For 7 crystals with the Heusler structure that contain rhodium, the table gives shear modulus, lattice parameter a, elastic constant C11 and bulk modulus as calculated with PET-OMAD-S in UPET.

| crystal | shear modulus (GPa) | a (Å) | C11 (GPa) | bulk modulus (GPa) |
|---|---|---|---|---|
| Ga2RhRu | 94 | 5.97 | 321.6 | 202.4 |
| Al2CuRh | 45 | 5.93 | 173.2 | 155.9 |
| LiAl2Rh | 56 | 5.98 | 147.9 | 116.1 |
| LiSc2Rh | 27 | 6.47 | 134.2 | 88.4 |
| LiGa2Rh | 36 | 5.98 | 126.7 | 115.1 |
| LiZn2Rh | 35 | 5.93 | 126.0 | 112.5 |
| LiIn2Rh | 38 | 6.42 | 118.5 | 97.8 |

A tendency is clear: where the bulk modulus is higher, the elastic constant C11 is mostly higher too. Compare LiZn2Rh with LiSc2Rh: LiZn2Rh has the higher bulk modulus, 112.5 GPa against 88.4 GPa, and still its elastic constant C11 (126.0 GPa) is lower than that of LiSc2Rh (134.2 GPa). In the series LiAl2Rh 147.9 GPa, LiGa2Rh 126.7 GPa, LiIn2Rh 118.5 GPa, one element is replaced by the next one down its group each time, and the elastic constant C11 decreases at each step.